Computed values for crystals that contain gold: degree of spin polarisation near the Fermi level and maximum atomic spin moment

For 9 crystals that contain gold I ran PBEsol calculations in Quantum ESPRESSO. The table shows the resulting degree of spin polarisation near the Fermi level and maximum atomic spin moment. Before these calculations, the geometries had already been relaxed with PBE.

\begin{tabular}{lrrr}
\hline
crystal & structure & degree of spin polarisation (\%) & max. spin moment of an atom (μB) \\
\hline
MnAuSb & half-Heusler & 32 & 4.21 \\
MnAu4 & I4/m & 8 & 4.05 \\
MnAuSn & half-Heusler & 32 & 4.02 \\
MnAuSi & half-Heusler & 92 & 3.81 \\
CrAu4 & I4/m & 28 & 3.54 \\
Fe2Co2Au3 & I4mm & 69 & 2.87 \\
VAu4 & I4/m & 70 & 1.88 \\
Ni5Au3 & I4/mmm & 77 & 0.65 \\
CdNiAu3Se4 & P-43m & 4 & 0.46 \\
\hline
\end{tabular}

I can't see any clear relation between the degree of spin polarisation near the Fermi level and the maximum atomic spin moment in this table.